### Band gap and effective hole mass for crystals of space group P4/mmm

The following 6 crystals of space group P4/mmm are listed with their band gap and effective hole mass, as calculated in SIESTA with WC. Geometry relaxation was done separately, with PBEsol. The mean atomic mass is not a calculated result. It follows from the formula.

```
crystal     band gap (eV)  mean atomic mass (u)  hole mass (mₑ)
ZrSnPb2O6           2.252                    72           1.628
Ba3ZrSn2O9          1.344                    59           1.545
Sr2ScTaO6           1.293                    50           1.429
Ti2SnPbO6           1.196                    52           0.386
Cs2CdPbCl6          1.097                    80           0.239
Sr2ScNbO6           0.733                    41           1.408
```

Effective hole mass ranges from 0.239 mₑ for Cs2CdPbCl6 to 1.628 mₑ for ZrSnPb2O6. In most cases, the larger the band gap, the larger the effective hole mass. Compare Ti2SnPbO6 and Sr2ScNbO6: band gap 1.196 eV against 0.733 eV, effective hole mass 0.386 mₑ against 1.408 mₑ. Here the larger band gap comes with an effective hole mass that is smaller. Mean effective hole mass: 0.751 mₑ for the 3 crystals that contain lead, 1.461 mₑ for the rest.